Crystals of four elements: computed mean nearest-neighbour distance, density and formation energy

We calculated the mean nearest-neighbour distance, density and formation energy of 15 crystals of four elements. The method was PBEsol, and the program was Quantum ESPRESSO 7.5. The results are in the table. The mean atomic mass in the table followed directly from each formula.

```
crystal	mean nearest-neighbour distance (Å)	mean atomic mass (u)	density (g/cm³)	formation energy (eV/atom)
ZrHfV2Re2 (Imm2)	2.73	124.0	12.59	-0.386
TaWCN (P-6m2)	2.18	97.7	15.40	-0.644
Ga2In3As3P2 (Imm2)	2.46	77.1	5.17	-0.237
KSr2AsBr2 (P-6m2)	3.17	74.8	3.76	-1.628
Al2GaSbAs2 (I-4m2)	2.50	65.9	4.41	-0.260
CsK3Pb2O6 (Pm)	2.30	63.4	5.38	-1.281
TiVPb2O6 (P4/mmm)	2.09	60.9	8.62	-2.174
Co2GeSeS2 (P2_1)	2.24	55.6	6.60	-0.479
Mg4TeSe2S (Pm)	2.53	51.9	3.22	-1.145
Ba3Ti2SnO9 (P4/mmm)	2.16	51.4	6.51	-2.910
Be4CdSe3S2 (I-4m2)	2.21	44.9	4.24	-0.805
Sc2TaNbO8 (C222)	1.98	41.0	5.24	-3.204
MgZnGa4O8 (F-43m)	1.98	35.5	5.66	-2.045
Sr2Ca2Al6O13 (Fmm2)	1.88	27.2	2.92	-3.058
Li2HSCl (Imma)	1.97	16.5	1.47	-1.187
```

We saw a tendency in the table. Where the mean nearest-neighbour distance was larger, the mean atomic mass was mostly higher too. Mg4TeSe2S went against this. Its mean nearest-neighbour distance was larger than that of TaWCN (2.53 Å against 2.18 Å). Yet its mean atomic mass was lower: 51.9 u against 97.7 u. Be4CdSe3S2 was another exception. Its mean nearest-neighbour distance was larger than that of TiVPb2O6 (2.21 Å against 2.09 Å). Yet its mean atomic mass was lower than that of TiVPb2O6 (44.9 u against 60.9 u). Of all the crystals, KSr2AsBr2 reached the largest mean nearest-neighbour distance: 3.17 Å. Sr2Ca2Al6O13 had the smallest mean nearest-neighbour distance: 1.88 Å. These were calculated crystals. The calculations did not show that all can be made, and some exist only on paper.